Calculated density and maximum zone-centre phonon frequency without LO shift for crystals of two elements

The workflow computed density and maximum zone-centre phonon frequency without LO shift for 9 crystals of two elements. It used PET-OMAD-S as the method and UPET as the program. The results are collected in the following table.

| crystal | density (g/cm³) | max. phonon at Γ, no LO shift (cm⁻¹) |
|---|---|---|
| SiGe7 (Amm2) | 4.977 | 374.5 |
| GeSn (zinc blende) | 5.572 | 227.1 |
| MgC2 (I4/mmm) | 2.224 | 1880.0 |
| HfO2 (rutile) | 9.415 | 772.6 |
| In5Ag9 (P3m1) | 9.422 | 173.7 |
| TaS4 (P4/mcc) | 5.669 | 384.6 |
| CO2 (P4_12_12) | 3.236 | 1237.5 |
| HfTe2 (CdI2 type) | 8.283 | 184.2 |
| InCd3 (Immm) | 8.307 | 117.2 |

As a rule, the maximum zone-centre phonon frequency without LO shift is lower in crystals whose density is higher. Compare HfO2 with GeSn. The density is 9.415 g/cm³ for HfO2 and 5.572 g/cm³ for GeSn, so it is higher for HfO2. The maximum zone-centre phonon frequency without LO shift is 772.6 cm⁻¹ for HfO2 and 227.1 cm⁻¹ for GeSn, which is higher for HfO2. The maximum zone-centre phonon frequency without LO shift is highest for MgC2 (1880.0 cm⁻¹) and lowest for InCd3 (117.2 cm⁻¹).